# Calculated density of states near the Fermi level and c-axis Drude plasma energy for crystals of two elements

We ran r2SCAN calculations in the unnamed plane-wave code for 11 crystals of two elements, and the table gives their density of states near the Fermi level and c-axis Drude plasma energy. The geometries were taken from an earlier relaxation with PBEsol.

| crystal | structure | DOS within 0.2 eV of the Fermi level (states/eV per atom) | c-axis Drude plasma energy (eV) |
|---|---|---|---|
| TiAs | NiAs type | 0.77 | 4.3 |
| CoAs | NiAs type | 0.57 | 5.4 |
| NiAs | NiAs type | 0.49 | 6.8 |
| In3Ag | P-6m2 | 0.37 | 8.9 |
| PdS | NiAs type | 0.47 | 5.9 |
| RbSe2 | I4/mmm | 0.99 | 4.1 |
| NiS | NiAs type | 0.60 | 5.7 |
| YTe | WC type | 1.29 | 3.5 |
| YC2 | I4/mmm | 0.24 | 8.1 |
| YPt5 | P6/mmm | 0.63 | 6.6 |
| NbAl | I4_1/amd | 0.50 | 5.7 |

Crystals with a higher density of states near the Fermi level mostly have a lower c-axis Drude plasma energy. YPt5 and NbAl go against this. The density of states near the Fermi level is 0.63 states/eV per atom for YPt5 and 0.50 states/eV per atom for NbAl, while the c-axis Drude plasma energy is 6.6 eV for YPt5 and 5.7 eV for NbAl, so YPt5 has the higher c-axis Drude plasma energy despite its higher density of states near the Fermi level. The c-axis Drude plasma energy ranges from 3.5 eV for YTe up to 8.9 eV for In3Ag.